Calculated work function and density of states near the Fermi level for single layers

We calculated the work function and density of states near the Fermi level of 9 single layers with PBEsol, using CP2K, and collect the values below.

\begin{tabular}{lrr}
\hline
crystal & work function (eV) & DOS within 0.2 eV of the Fermi level (states/eV per atom) \\
\hline
VPtSn2S8 & 6.2 & 0.26 \\
ZrReS4 & 5.9 & 0.28 \\
MnFeP2O6 & 5.9 & 0.45 \\
TaMo3S8 & 5.8 & 0.28 \\
TaSnSe2S2 & 5.4 & 0.49 \\
TaMo3Se8 & 5.3 & 0.44 \\
TiMoSe2S2 & 5.3 & 0.50 \\
Cr3Se4 & 5.2 & 0.44 \\
TaMo3Te8 & 5.0 & 0.51 \\
\hline
\end{tabular}

VPtSn2S8 reaches the largest work function in the table (6.2 eV), while TaMo3Te8 has the smallest (5.0 eV). Crystals with a larger work function mostly have a lower density of states near the Fermi level. Compare TaSnSe2S2 and Cr3Se4: the work function is 5.4 eV for TaSnSe2S2 and 5.2 eV for Cr3Se4, while the density of states near the Fermi level is 0.49 states/eV per atom and 0.44 states/eV per atom. Against the tendency, the density of states near the Fermi level of TaSnSe2S2 is higher. The mean work function is 5.3 eV for the 4 crystals that contain selenium and 5.8 eV for the remaining ones.